The table below lists the band gap and mean nearest-neighbour distance of 7 films with (11-20) faces that contain oxygen, all calculated with LDA in the unnamed plane-wave code.

| crystal | crystal structure | film | band gap (eV) | mean nearest-neighbour distance (Å) |
|---|---|---|---|---|
| LaYO3(11-20) | P-3m1 | 5.6 Å | 2.376 | 2.211 |
| ScInCdO4(11-20) | R3m | 3.4 Å | 2.038 | 2.020 |
| LiNbO2(11-20) | P6_3/mmc | 7.2 Å | 0.295 | 1.960 |
| NaNbO3(11-20) | R3c | 10.8 Å | 2.633 | 1.950 |
| NaFeO2(11-20) | R-3m | 8.6 Å | 0.000 | 1.948 |
| CdNiO2(11-20) | P3m1 | 6.5 Å | 0.000 | 1.897 |
| TiAlO3(11-20) | R3c | 7.4 Å | 0.000 | 1.846 |

For LiNbO2(11-20) the mean nearest-neighbour distance is 1.960 Å and the band gap is 0.295 eV. For NaNbO3(11-20) the mean nearest-neighbour distance is almost the same, 1.950 Å, but the band gap is 2.633 eV. The mean nearest-neighbour distance and the band gap mostly rise together here, with a few crystals out of step. For ScInCdO4(11-20) and NaNbO3(11-20) the rule breaks down. The mean nearest-neighbour distance is 2.020 Å for ScInCdO4(11-20) and 1.950 Å for NaNbO3(11-20), while the band gap is 2.038 eV for ScInCdO4(11-20) and 2.633 eV for NaNbO3(11-20), so the band gap of ScInCdO4(11-20) is smaller.